For 19 point defects in crystals that contain gallium, the table reports the distance to the site's neighbours and change in volume per atom. All entries come from PET-OMAD-S calculations that we run in UPET.

```
crystal	crystal structure	defect	mean distance to neighbours (Å)	change in volume (%)
LuGa3	Cu3Au type	25% Ta	2.854	-3.87
AlGaInSb3	Cm	Ge-doped, cell of 36 atoms	2.532	-1.05
Al3Ga2InP6	Pm	Si-doped, cell of 24 atoms	2.294	-0.80
Ga3AlAs4	Pmm2	16.7% Si	2.399	-0.77
Ga4In2Au3	P-3m1	6.25% Zn	2.873	-0.36
CaGaAgSb2	P3m1	In-doped, cell of 30 atoms	3.487	-0.35
Ti10Ga6C	P-31m	Ge-doped, cell of 51 atoms	2.804	-0.13
Ga5AsP2N2	R3m	6.67% Mg	1.972	-0.09
GaAlP2	P-4m2	S-doped, cell of 32 atoms	2.433	-0.07
Ga2BP3	Pm	Ge-doped, cell of 24 atoms	2.305	-0.05
Nb2GaC	P6_3/mmc	Zn-doped, cell of 32 atoms	2.967	-0.02
ZnGaInTe4	I-4	Ag-doped, cell of 35 atoms	2.756	0.07
Ga3CuP2Se2	P-4m2	12.5% Si	2.352	0.59
Al2Ga3Sb5	I-4m2	10% Bi	2.715	0.95
Ta2GaC	P6_3/mmc	In-doped, cell of 32 atoms	2.989	1.20
Cr3Ga	Pm-3n	12.5% Hg	2.614	1.64
Al2GaP3	Cm	Sn-doped, cell of 24 atoms	2.503	1.67
ZrHfGa3Au	R3m	Sn-doped, cell of 24 atoms	2.746	1.90
Ga6Sb2As3P	Pmm2	8.33% Sn	2.664	2.27
```

Across the table, the change in volume per atom gives no clear indication of the distance to the site's neighbours. The distance to the site's neighbours ranges from 1.972 Å for Ga5AsP2N2 with 6.67% Mg to 3.487 Å for In-doped CaGaAgSb2. The 7 crystals that contain phosphorus have a mean distance to the site's neighbours of 2.360 Å, and the remaining ones a mean distance to the site's neighbours of 2.811 Å.